For 9 crystals of three elements, band gap, volume per atom and effective electron mass were computed using PBE in VASP, and the results are collected below.

```
crystal   structure  band gap (eV)  volume per atom (Å³)  electron mass (mₑ)
Cd7SeS6         R3m           0.67                 26.60               0.104
ZnTeO4         P2/c           0.64                 11.72               0.215
CdSn2O5        Cmcm           0.35                 14.72               0.167
SrMgF4       P4/mmm           5.63                 13.52               0.518
Na2HCl       P4/mbm           2.77                 18.93               0.462
Rb5AuSb2       R-3m           0.63                 42.53               0.178
B4Sb3As       P-4m2           0.66                 17.27               0.337
In2TeS         Fdd2           0.97                 31.14               0.499
CdSnF4         R-3m           2.16                 15.33               0.566
```

At 0.566 mₑ, the effective electron mass of CdSnF4 is the largest in the set, while Cd7SeS6 sits at the bottom with 0.104 mₑ. A larger effective electron mass tends to come with a larger band gap in this set. ZnTeO4 and Cd7SeS6 go against this: ZnTeO4 has the larger effective electron mass (0.215 mₑ against 0.104 mₑ), yet its band gap is smaller, 0.64 eV against 0.67 eV.